The table lists the band gaps of 21 crystals that contain oxygen, calculated with optB88-vdW in VASP 6.6.1. All structures had been relaxed with PBEsol prior to these calculations. Unlike the other columns, the mean atomic mass comes directly from the formula, not from the calculations.

| crystal | structure | band gap (eV) | mean atomic mass (u) |
|---|---|---|---|
| MgZnO2 | R-3m | 2.79 | 30.42 |
| LiNbCoO4 | P4_322 | 0.00 | 31.82 |
| MgZn2O3 | Immm | 1.87 | 33.84 |
| ZrTiGe2O8 | P2/m | 1.33 | 34.36 |
| Mn2CdSiO6 | P-3m1 | 0.00 | 34.64 |
| MgZn7O8 | Fm-3m | 1.24 | 38.12 |
| LaYV2O6 | P-3m1 | 0.00 | 42.57 |
| MgTiPtO4 | Imma | 0.00 | 47.32 |
| HfTiO4 | C2/m | 3.35 | 48.39 |
| Cd4SiGeO8 | I-4 | 1.44 | 48.45 |
| Ba3ZrTi2O9 | Cmmm | 2.07 | 49.53 |
| ZrHf2TiO8 | P2/m | 2.33 | 52.01 |
| LaSb5O12 | R-3m | 3.19 | 52.21 |
| Sc2BiBrO4 | P4/mmm | 2.26 | 55.35 |
| YTaO4 | I-4m2 | 2.62 | 55.64 |
| K2Na2I2O | I4/mmm | 1.46 | 56.28 |
| SrCaHf2O6 | P4/mmm | 3.77 | 58.07 |
| Ce2CuO4 | I4/mmm | 0.00 | 58.25 |
| HfSnO4 | Cmmm | 2.39 | 60.20 |
| VAg4O4 | I-4 | 0.00 | 60.71 |
| SnPbSO2 | I4mm | 0.00 | 77.99 |

HfTiO4 and Cd4SiGeO8 have nearly the same mean atomic mass (48.39 u and 48.45 u) but clearly different band gaps (3.35 eV and 1.44 eV). The mean atomic mass and the band gap show no clear relation in this table. Crystals that contain hafnium, 4 in number, average 2.96 eV in band gap, while the rest average 1.19 eV. These results say nothing about the synthesis of the crystals, and several of them exist only as computed structures.